For 10 point defects in crystals that contain germanium, LAMMPS calculations at the Tersoff level give the outward shift of the neighbours and maximum shift of a host atom shown below.

<table>
<tr><th>crystal</th><th>crystal structure</th><th>defect</th><th>mean outward shift of neighbours (Å)</th><th>max. shift of a host atom (Å)</th></tr>
<tr><td>Si2Ge</td><td>Cm</td><td>Si-on-Ge antisite (site 3 of 4), cell of 36 atoms</td><td>0.0</td><td>0.035</td></tr>
<tr><td>Si3Ge5</td><td>Cm</td><td>Si-on-Ge antisite (site 7 of 10), cell of 32 atoms</td><td>0.0</td><td>0.038</td></tr>
<tr><td>SiGe6</td><td>R-3m</td><td>Ge-on-Si antisite, cell of 56 atoms</td><td>0.0</td><td>0.035</td></tr>
<tr><td>Si3Ge</td><td>P3m1</td><td>Ge-on-Si antisite (next to 1 Ge and 3 Si), −1.5% biaxial strain in the (0001) plane, cell of 36 atoms</td><td>0.0</td><td>0.034</td></tr>
<tr><td>SiGe</td><td>Pmma</td><td>Ge-on-Si antisite, +3% biaxial strain in the (010) plane, cell of 32 atoms</td><td>0.0</td><td>0.036</td></tr>
<tr><td>SiGe7</td><td>Cm</td><td>Ge vacancy (site 6 of 7), cell of 31 atoms</td><td>0.1</td><td>0.138</td></tr>
<tr><td>Ge</td><td>P6_3/mmc</td><td>Ge vacancy (site 2 of 2), cell of 71 atoms</td><td>0.1</td><td>0.116</td></tr>
<tr><td>SiGe2</td><td>C2/m</td><td>Ge vacancy (next to 3 Ge and 1 Si), +0.5% biaxial strain in the (001) plane, cell of 35 atoms</td><td>0.1</td><td>0.203</td></tr>
<tr><td>Si5Ge</td><td>C2/m</td><td>Si vacancy (site 3 of 5), cell of 23 atoms</td><td>0.2</td><td>0.814</td></tr>
<tr><td>Si5Ge3</td><td>Amm2</td><td>Ge vacancy (site 1 of 2), +4.5% biaxial strain in the (001) plane, cell of 31 atoms</td><td>0.2</td><td>0.270</td></tr>
</table>

Of all entries, the Si vacancy in Si5Ge has the largest maximum shift of a host atom (0.814 Å) and the Ge-on-Si antisite in Si3Ge the smallest (0.034 Å). By and large, the crystals with the larger outward shift of the neighbours are also those with the larger maximum shift of a host atom.